## The density, elastic constant C44 and elastic constant C13 of crystals that contain nickel

We calculate the density, elastic constant C44 and elastic constant C13 of 14 crystals that contain nickel with EAM, using LAMMPS, and collect the values in the table below.

| crystal | structure | density (g/cm³) | C44 (GPa) | C13 (GPa) |
|---|---|---|---|---|
| Al2NiCuPt | P3m1 | 8.42 | 38.60 | 77.12 |
| Fe2Co3Ni3 | R-3m | 8.55 | 39.63 | 75.38 |
| FeCo2Ni | R-3m | 8.65 | 49.36 | 92.32 |
| FeCoNi2 | R-3m | 8.67 | 54.09 | 83.49 |
| CoNiCu2 | P3m1 | 8.82 | 45.16 | 71.76 |
| CoNi2Cu2 | R-3m | 8.90 | 58.83 | 76.06 |
| Ni3Pd | P-6m2 | 9.66 | 42.23 | 79.22 |
| NiMo2 | I4/mcm | 9.77 | 131.23 | 163.73 |
| Fe6Ni5Pt | P4/mmm | 9.87 | 100.48 | 135.14 |
| CoNiPd | P3m1 | 9.88 | 49.08 | 104.68 |
| NiPd | NiAs type | 10.38 | 34.61 | 97.78 |
| Fe3Ni2Pt | P3m1 | 11.57 | 54.27 | 111.31 |
| Co2NiW3 | P-3m1 | 14.21 | 26.09 | 102.31 |
| CoNi2Pt2 | R3m | 15.18 | 54.73 | 139.96 |

Where the density is higher, the elastic constant C13 is mostly higher too. The tendency does not hold for Co2NiW3 and NiMo2. With 14.21 g/cm³ against 9.77 g/cm³, Co2NiW3 has the higher density, yet its elastic constant C13 is lower: 102.31 GPa against 163.73 GPa.